## Values of band gaps in crystals of space group R-3m that contain oxygen

What follows is a table of band gaps for 16 crystals of space group R-3m that contain oxygen, computed with WC in FLEUR MaX-R8.1. The crystal structures themselves had been relaxed beforehand with a different method, r2SCAN. The mean atomic mass is not a result of the calculations. It follows directly from the formula.

```
crystal,band gap (eV),mean atomic mass (u)
HfSnO4,2.3,60
SrHgO2,2.3,80
HfGeO4,1.6,53
MgZn3O4,1.6,36
HfTiO4,1.5,48
AlAgO2,1.4,42
LiRhO2,1.4,35
NaRhO2,1.2,39
GaIn3Cd2O8,1.0,55
GaCuO2,0.9,41
LuSiO,0.6,73
LaSiO,0.5,61
Zn3CdO4,0.3,47
PtSnO2,0.0,86
RhAgO2,0.0,61
HfVO4,0.0,49
```

The mean atomic mass does not follow the band gap in any obvious way in this set. With WC, calculated band gaps are usually smaller than measured ones.